### Computed values for crystals of three elements: shear modulus, effective electron mass, formation energy and effective hole mass

The following table contains the shear modulus, effective electron mass, formation energy and effective hole mass of 7 crystals of three elements. None of the values are measured. They were obtained from calculations with r2SCAN in the unnamed code.

```
crystal   structure  shear modulus (GPa)  electron mass (mₑ)  formation energy (eV/atom)  hole mass (mₑ)
Rb3As5O9       P31m                    7                 0.6                      -1.529            2.06
Sn2PbO4    P4_2/mbc                   17                 0.3                      -1.186            0.98
Mg3Te2Se       P3m1                   15                 0.2                      -1.172            0.51
SrCu2S2      I4/mmm                   28                 0.3                      -1.077            1.52
Zn3HgSe4         Cm                   24                 0.1                      -0.675            0.26
Zn2CdTe3     P6_3mc                   20                 0.1                      -0.540            0.28
Si7GeC8        P3m1                  196                 0.4                      -0.265            0.60
```

The formation energy and the shear modulus tend to rise together: most crystals with a higher formation energy also have a higher shear modulus. The comparison of Zn2CdTe3 with SrCu2S2 runs against this pattern. Although Zn2CdTe3 has a higher formation energy (-0.540 eV/atom versus -1.077 eV/atom), its shear modulus of 20 GPa is lower than that of SrCu2S2 (28 GPa). In this set, Si7GeC8 stands at the top in shear modulus, with 196 GPa, and Rb3As5O9 at the bottom, with 7 GPa.